The table below collects the minimum direct gap and volume per atom of 9 crystals of four elements, all of which were calculated with PBE in CP2K.

```
crystal               minimum direct gap (eV)  volume per atom (Å³)
BaTi2PbO6 (Amm2)                         2.80                13.410
Zn4Si3GeN8 (P-4)                         2.88                10.864
BaLiGaF6 (P312)                          6.19                15.277
NaTi2BiO6 (R3)                           2.84                12.209
Zr2HfSn3O9 (Cmmm)                        1.76                14.522
TiCu2HgS4 (I-42m)                        0.42                20.794
Cs2Ge2Br3Cl3 (P-4m2)                     0.91                33.438
Li2SbH2Cl (Pm)                           0.83                19.130
Na4NbSbAs4 (I222)                        1.26                29.485
```

As a rough tendency, rather than a strict rule, the volume per atom is smaller for those crystals whose minimum direct gap is larger. The comparison between BaLiGaF6 and BaTi2PbO6 does not fit this picture. The minimum direct gap of BaLiGaF6 is 6.19 eV, larger than the 2.80 eV of BaTi2PbO6, but the volume per atom of BaLiGaF6 is larger, at 15.277 Å³ compared with 13.410 Å³.